Calculated outward shift of the neighbours, maximum shift of a host atom and density of states near the Fermi level of point defects in crystals that contain gallium

The table lists the outward shift of the neighbours, maximum shift of a host atom and density of states near the Fermi level of 7 point defects in crystals that contain gallium, calculated with PBEsol in the unnamed plane-wave code.

| crystal | crystal structure | defect | mean outward shift of neighbours (Å) | max. shift of a host atom (Å) | DOS within 0.4 eV of the Fermi level (states/eV per atom) |
|---|---|---|---|---|---|
| Al5GaAs3N3 | P3m1 | Al-on-As antisite (next to 1 Al and 3 Ga), cell of 48 atoms | 0.029 | 0.2 | 0.112 |
| AlGaSbP | R3m | Al vacancy, −2.25% biaxial strain in the (0001) plane, cell of 27 atoms | -0.388 | 0.5 | 0.156 |
| LaGa3Cu | I4mm | Ga vacancy (5-fold site), cell of 24 atoms | -0.143 | 0.2 | 0.410 |
| GaNi7P2 | I4/mmm | Ni vacancy (10-fold site), cell of 49 atoms | -0.014 | 0.1 | 0.544 |
| Hf3GaC | Cmcm | C vacancy, cell of 29 atoms | 0.035 | 0.1 | 0.623 |
| Sc4GaPt3 | R-3m | Sc vacancy (8-fold site), cell of 31 atoms | -0.229 | 0.8 | 0.649 |
| Ti5Ga4 | P6_3/mcm | Ti vacancy (14-fold site), cell of 35 atoms | -0.013 | 0.1 | 1.020 |

The outward shift of the neighbours and the maximum shift of a host atom tend to move in opposite directions: where the outward shift of the neighbours is larger, the maximum shift of a host atom is usually smaller. An exception appears with the Al-on-As antisite in Al5GaAs3N3, whose outward shift of the neighbours of 0.029 Å exceeds that of the Ni vacancy in GaNi7P2 (-0.014 Å). Its maximum shift of a host atom, 0.2 Å, is nevertheless larger than that of the Ni vacancy in GaNi7P2, 0.1 Å.